Calculated mean nearest-neighbour distance and lattice parameter c for crystals of space group Cc that contain sulfur

Below are the mean nearest-neighbour distance and lattice parameter c for 11 crystals of space group Cc that contain sulfur, calculated with SevenNet-0 as implemented in SevenNet 0.13.0.

```
crystal   mean nearest-neighbour distance (Å)  c (Å)
Cd2SeS                                   2.60   8.22
AgHgAsS3                                 2.37   7.94
Ga2TeSeS                                 2.41   7.35
GaCuSeS                                  2.34   6.69
GaCdCuS3                                 2.34   6.81
AlCuSeS                                  2.32   6.60
InCuSeS                                  2.40   7.01
Cu2GeS3                                  2.27   6.54
Ga2S3                                    2.27   7.11
Cu2SnS3                                  2.33   6.73
LiNbSO2                                  2.00   6.02
```

Crystals with a larger lattice parameter c tend to have a larger mean nearest-neighbour distance as well, though the trend is not strict. This does not hold for Ga2S3 and GaCuSeS: the lattice parameter c of Ga2S3 is larger (7.11 Å compared with 6.69 Å), but its mean nearest-neighbour distance is smaller, 2.27 Å against 2.34 Å. The series AlCuSeS 6.60 Å, GaCuSeS 6.69 Å, InCuSeS 7.01 Å changes only one element, moving down a group, and the lattice parameter c increases each time. Splitting the table, the 6 crystals that contain copper come to a mean lattice parameter c of 6.73 Å, and the others to 7.33 Å.